### Table of electron affinity, minimum direct gap and ionisation energy, films that contain magnesium

Calculations with WC in SIESTA 5.4.2 gave the electron affinity, minimum direct gap and ionisation energy shown here. The set covers 10 films that contain magnesium. The crystal structures were relaxed beforehand with PBE.

<table>
<tr><th>crystal</th><th>crystal structure</th><th>film</th><th>electron affinity (eV)</th><th>minimum direct gap (eV)</th><th>ionisation energy (eV)</th></tr>
<tr><td>CaMgGe(110)</td><td>half-Heusler</td><td>9.6 Å</td><td>2.4</td><td>0.9</td><td>3.186</td></tr>
<tr><td>Mg2ZnO3(001)</td><td>Immm</td><td>9.1 Å</td><td>2.7</td><td>1.5</td><td>4.208</td></tr>
<tr><td>Mg2SiSnN4(100)</td><td>I-4</td><td>4.7 Å</td><td>3.6</td><td>0.9</td><td>4.302</td></tr>
<tr><td>Mg3ZnO4(11-20)</td><td>P3m1</td><td>4.9 Å</td><td>2.8</td><td>2.4</td><td>5.155</td></tr>
<tr><td>MgZn2HgO4(11-20)</td><td>P3m1</td><td>5.0 Å</td><td>3.9</td><td>1.3</td><td>5.179</td></tr>
<tr><td>MgCd4TeS4(100)</td><td>I-4m2</td><td>4.3 Å</td><td>3.4</td><td>1.8</td><td>5.236</td></tr>
<tr><td>MgZnO2(11-20)</td><td>P3m1</td><td>9.9 Å</td><td>3.5</td><td>2.1</td><td>5.550</td></tr>
<tr><td>Mg2ZnCdO4(010)</td><td>Cm</td><td>6.7 Å</td><td>3.8</td><td>1.8</td><td>5.564</td></tr>
<tr><td>Mg3HgSeS3(11-20)</td><td>P3m1</td><td>10.3 Å</td><td>3.7</td><td>2.0</td><td>5.739</td></tr>
<tr><td>MgCd2Te2Se(11-20)</td><td>P3m1</td><td>4.5 Å</td><td>3.3</td><td>2.5</td><td>5.759</td></tr>
</table>

Ionisation energy: 5.155 eV for Mg3ZnO4(11-20), 5.179 eV for MgZn2HgO4(11-20). Minimum direct gap: 2.4 eV and 1.3 eV. Close in the first, clearly apart in the second. In most cases, where the ionisation energy is higher, the minimum direct gap is larger. Not all pairs follow the trend. Mg2ZnCdO4(010) has a higher ionisation energy than Mg3ZnO4(11-20) (5.564 eV vs. 5.155 eV). Its minimum direct gap is smaller, though: 1.8 eV vs. 2.4 eV.